## Calculated electron affinity, mean nearest-neighbour distance, minimum direct gap and surface energy for films with (010) faces

The table lists 7 films with (010) faces with their electron affinity, mean nearest-neighbour distance, minimum direct gap and surface energy, calculated with LDA in VASP.

```
crystal	crystal structure	film	electron affinity (eV)	mean nearest-neighbour distance (Å)	minimum direct gap (eV)	surface energy (J/m²)
ZnCd2Hg3Te6(010)	Cm	20.2 Å	4.55	2.70	0.550	0.3
K2PtS2(010)	Immm	13.7 Å	3.68	2.61	1.080	0.6
ZnCdSb3I(010)	Cc	15.0 Å	4.58	2.69	0.385	0.7
MgZn2S3(010)	Cm	17.2 Å	3.66	2.30	2.482	0.7
Ta2O5(010)	Cmmm	13.0 Å	5.06	1.92	1.907	0.9
ZrHfO4(010)	Pmmn	7.1 Å	2.62	2.00	3.470	1.4
LaYSc2O6(010)	Cm	5.1 Å	1.80	2.02	2.916	1.5
```

ZrHfO4(010) has the largest minimum direct gap in the table, 3.470 eV, and ZnCdSb3I(010) the smallest, 0.385 eV. Comparing any two crystals, the one with the higher surface energy usually has the larger minimum direct gap too. The tendency does not hold for ZnCdSb3I(010) and K2PtS2(010). Although ZnCdSb3I(010) has the higher surface energy, 0.7 J/m² compared with 0.6 J/m², its minimum direct gap of 0.385 eV is smaller than the 1.080 eV of K2PtS2(010). Of the crystals listed, 3 contain oxygen. Their mean minimum direct gap is 2.764 eV, compared with 1.124 eV for the others.